**Computed density and volume per atom across crystals of space group Amm2**

This page gives calculated density and volume per atom for 12 crystals of space group Amm2. The calculations were done in VASP 6.6.1 at the PBEsol level.

| crystal | density (g/cm³) | volume per atom (Å³) |
|---|---|---|
| GaIn5N6 | 7.113 | 14.16 |
| Mn3CrGa2 | 8.599 | 11.47 |
| MgHf4ZnO10 | 7.618 | 13.13 |
| ScTaPt2 | 15.207 | 16.82 |
| Li8SiSnO8 | 3.124 | 9.75 |
| ScAl3N4 | 3.200 | 11.80 |
| ZnIn2SnP4 | 4.680 | 23.84 |
| NiWSi | 12.296 | 12.18 |
| Mg3ZnSe3S | 4.308 | 19.62 |
| Ba2NbBiO6 | 6.711 | 16.64 |
| Ga4In4TeSe6S | 5.743 | 24.79 |
| Cr2MoCN2 | 7.710 | 8.61 |

The volume per atom and the density show no obvious trend against each other in this set. Density is the mean atomic mass divided by the volume per atom. With the mass in u and the volume in Å³, multiplying by 1.6605 gives g/cm³. The mean volume per atom is 20.93 Å³ for the 3 crystals that contain indium and 13.34 Å³ for all other crystals in the table. ScTaPt2 and Ba2NbBiO6 are a good example that a similar volume per atom does not mean a similar density: 16.82 Å³ and 16.64 Å³, but 15.207 g/cm³ and 6.711 g/cm³.